Formation energy and mean nearest-neighbour distance across a set of crystals that contain tantalum

Using CP2K 2026.2 with PBE, the formation energy and mean nearest-neighbour distance were calculated for 8 crystals that contain tantalum. The table below shows what came out. It is worth keeping in mind that these calculations do not show whether every crystal here can be made. Some are known only on paper.

```
crystal	structure	formation energy (eV/atom)	mean nearest-neighbour distance (Å)
TiTa2VSi4	P2/m	-0.1602	2.502
Ta2Nb4C3N3	Pm	-0.7693	2.234
TaV2MoP4	P-6m2	-0.8309	2.429
HfTaCN	R3m	-1.2597	2.226
Li2TaSbO6	P4/m	-1.9870	2.059
Cs2LuTa2O8	P4/mmm	-2.4737	2.281
Ta2O5	Pmmn	-2.9168	1.896
ScTaO4	Cmc2_1	-3.1440	1.958
```

As a rule, crystals with a higher formation energy also have a larger mean nearest-neighbour distance, though the rule does not hold in every case. One exception is given by HfTaCN and Cs2LuTa2O8, with values of formation energy of -1.2597 eV/atom and -2.4737 eV/atom and values of mean nearest-neighbour distance of 2.226 Å and 2.281 Å. Here the crystal with the higher formation energy, HfTaCN, has the smaller mean nearest-neighbour distance. Among these crystals, the mean nearest-neighbour distance is largest for TiTa2VSi4, where it reaches 2.502 Å. It is smallest for Ta2O5, at 1.896 Å.